Calculated density of states near the Fermi level and outward shift of the neighbours of point defects in crystals that contain molybdenum

The table below lists the density of states near the Fermi level and outward shift of the neighbours of 15 point defects in crystals that contain molybdenum, all calculated with PBE in the unnamed plane-wave code.

```
crystal     crystal structure                                                                                 defect  DOS within 0.4 eV of the Fermi level (states/eV per atom)  mean outward shift of neighbours (Å)
CuAg2Mo2                 I4mm                                                           Cu vacancy, cell of 24 atoms                                                        0.7                                 −0.02
Ti3MoSi8                 Imm2                                             Ti vacancy (site 2 of 2), cell of 35 atoms                                                        0.4                                 −0.11
HfMoN2                  P-6m2                                                           Mo vacancy, cell of 35 atoms                                                        0.5                                  0.13
TaMoC2                  P-6m2                                                           Mo vacancy, cell of 35 atoms                                                        0.5                                  0.17
W2MoSi4Ge2               Imm2                                                           Ge vacancy, cell of 26 atoms                                                        0.4                                 −0.02
WMoSi2Ge2                Amm2                        Ge vacancy (next to 2 Ge, 2 Mo, 3 Si and 3 W), cell of 35 atoms                                                        0.3                                 −0.06
TiMo2Si6                 C222                                                           Ti vacancy, cell of 35 atoms                                                        0.3                                 −0.05
Ru6WMo                   Amm2  Ru vacancy (site 1 of 4), −4.5% biaxial strain in the (11-20) plane, cell of 31 atoms                                                        0.9                                 −0.05
FeCo2MoP2               P-62m                                                    Co-on-Fe antisite, cell of 36 atoms                                                        0.8                                  0.00
HfTa2Mo2C5               C2/m                                                           Ta vacancy, cell of 29 atoms                                                        0.4                                  0.04
WMo                      Imma                                                            W vacancy, cell of 35 atoms                                                        0.6                                 −0.01
MoSiGe                 Pmn2_1                                             Ge vacancy (8-fold site), cell of 23 atoms                                                        0.4                                 −0.07
Ti2Mo2CN                I-4m2                                                           Mo vacancy, cell of 29 atoms                                                        0.6                                  0.00
NbMoN2                   Pmm2                                    N vacancy (next to 2 Mo and 4 Nb), cell of 31 atoms                                                        0.4                                  0.00
Al5Mo                    R-3c                                                           Mo vacancy, cell of 47 atoms                                                        0.3                                  0.00
```

Looking down the outward shift of the neighbours column, the values run from −0.11 Å for the Ti vacancy in Ti3MoSi8 up to 0.17 Å for the Mo vacancy in TaMoC2. Setting the density of states near the Fermi level against the outward shift of the neighbours, we find no consistent pattern in these crystals. Of the crystals listed, 3 contain carbon. Their mean outward shift of the neighbours is 0.07 Å, against −0.02 Å for the others.